Calculated elastic constant C33, Poisson's ratio and maximum zone-centre phonon frequency without LO shift of crystals that contain lithium

Calculations with PET-MAD-S 1.6 in UPET were carried out for 16 crystals that contain lithium. The table gives the resulting elastic constant C33, Poisson's ratio and maximum zone-centre phonon frequency without LO shift.

| crystal | C33 (GPa) | Poisson's ratio | max. phonon at Γ, no LO shift (cm⁻¹) |
|---|---|---|---|
| LiAg4Sb2 (R-3m) | 51.72 | 0.41 | 248 |
| LiSbS2 (R-3m) | 68.14 | 0.25 | 280 |
| Rb2LiRhBr6 (P-3m1) | 28.60 | 0.33 | 294 |
| Li2MoGeSe6 (R-3) | 92.76 | 0.32 | 314 |
| BaLiBi (P-6m2) | 51.44 | 0.19 | 318 |
| LiLaGa3 (I-4m2) | 90.53 | 0.24 | 357 |
| Li2MoGeS6 (R-3) | 118.12 | 0.28 | 390 |
| LiAu4 (R-3m) | 127.13 | 0.39 | 408 |
| LiAl2AgS4 (I-4) | 71.68 | 0.32 | 433 |
| LiTa2SbN4 (I-4m2) | 430.45 | 0.30 | 555 |
| Li4AgF5 (R-3m) | 163.32 | 0.39 | 611 |
| Li2Be2SbAs (P-6m2) | 51.29 | 0.25 | 634 |
| LiNbO3 (R3c) | 224.29 | 0.26 | 861 |
| Li2SbPO6 (R-3) | 312.15 | 0.22 | 862 |
| Li2NbVO6 (R3) | 217.18 | 0.29 | 889 |
| Li2GeN2 (I4/mmm) | 157.82 | 0.34 | 967 |

There is a general tendency for the maximum zone-centre phonon frequency without LO shift to be higher in crystals with a higher elastic constant C33. The tendency does not hold for Li2MoGeSe6 and Li2Be2SbAs: with 92.76 GPa the elastic constant C33 of Li2MoGeSe6 is higher than the 51.29 GPa of Li2Be2SbAs, while the maximum zone-centre phonon frequency without LO shift of Li2MoGeSe6, 314 cm⁻¹, is lower than that of Li2Be2SbAs, 634 cm⁻¹. The tendency likewise fails for LiTa2SbN4 relative to Li2GeN2. With values of 430.45 GPa and 157.82 GPa, the elastic constant C33 of LiTa2SbN4 is higher, whereas its maximum zone-centre phonon frequency without LO shift (555 cm⁻¹) is lower than that of Li2GeN2 (967 cm⁻¹).

Calculations of this kind do not establish whether all of these crystals can be synthesised, and some of them exist only on paper.